### Linear thermal expansion coefficient at 300 K and volume per atom of crystals that contain magnesium

Using VASP 6.6.1 at the PBEsol level, we obtain the linear thermal expansion coefficient at 300 K and volume per atom for 18 crystals that contain magnesium. The table below summarizes them.

| crystal | linear thermal expansion at 300 K (×10⁻⁶/K) | volume per atom (Å³) |
|---|---|---|
| Li2MgAg3 (P-3m1) | 27 | 16.0 |
| NaMg5 (P-62m) | 27 | 23.8 |
| Mg5Al3 (Amm2) | 23 | 19.7 |
| KMgH3 (cubic perovskite) | 19 | 12.6 |
| Mg8SiPb3 (Pm-3m) | 18 | 25.0 |
| LaMg2 (cubic Laves) | 17 | 27.3 |
| Mg8Ge3Pb (Pm-3m) | 16 | 22.7 |
| Li2MgZnAs2 (P-4m2) | 16 | 18.2 |
| Mg8SiSn3 (Pm-3m) | 16 | 24.4 |
| Mg8SiGe3 (Pm-3m) | 15 | 21.3 |
| Mg8Si3Pb (Pm-3m) | 15 | 22.3 |
| SrMg2As2 (P-3m1) | 13 | 24.6 |
| MgPd3 (Cu3Au type) | 12 | 14.9 |
| Mg3ScB8 (P6/mmm) | 7 | 9.5 |
| CaMgSi2O6 (R-3) | 7 | 11.2 |
| MgZnSeS (P3m1) | 6 | 22.5 |
| MgSe (R3m) | 5 | 26.1 |
| MgHgS2 (R3m) | 3 | 24.0 |

The volume per atom does not follow the linear thermal expansion coefficient at 300 K in any evident way here. The series Mg8SiGe3 15 ×10⁻⁶/K, Mg8SiSn3 16 ×10⁻⁶/K, Mg8SiPb3 18 ×10⁻⁶/K changes only one element, moving down its group, and the linear thermal expansion coefficient at 300 K grows at each step.

The calculations say nothing about whether all of these crystals can be made. Some of them are purely hypothetical.